**Density, density of states near the Fermi level, volume per atom and formation energy of crystals of space group I4/mmm**

Each row gives density, density of states near the Fermi level, volume per atom and formation energy for one of 7 crystals of space group I4/mmm. The numbers were calculated with MS2, using VASP.

| crystal | density (g/cm³) | DOS within 0.2 eV of the Fermi level (states/eV per atom) | volume per atom (Å³) | formation energy (eV/atom) |
|---|---|---|---|---|
| AlRe2 | 15.7 | 0.44 | 14.050 | −0.26 |
| ThRu2Ge2 | 10.8 | 0.45 | 17.890 | −0.73 |
| ThGa2Ru2 | 10.7 | 0.42 | 17.732 | −0.52 |
| WSi2 | 10.0 | 0.08 | 13.323 | −0.21 |
| MoGe2 | 9.0 | 0.16 | 14.790 | −0.26 |
| SrPd2Ge2 | 7.5 | 0.54 | 19.690 | −0.73 |
| CaAl2 | 2.3 | 0.40 | 22.172 | −0.12 |

In this table, the density of states near the Fermi level tends to drop as the formation energy rises. AlRe2 and ThGa2Ru2 go against this tendency. AlRe2 has the higher formation energy (−0.26 eV/atom against −0.52 eV/atom), but its density of states near the Fermi level is higher (0.44 states/eV per atom against 0.42 states/eV per atom).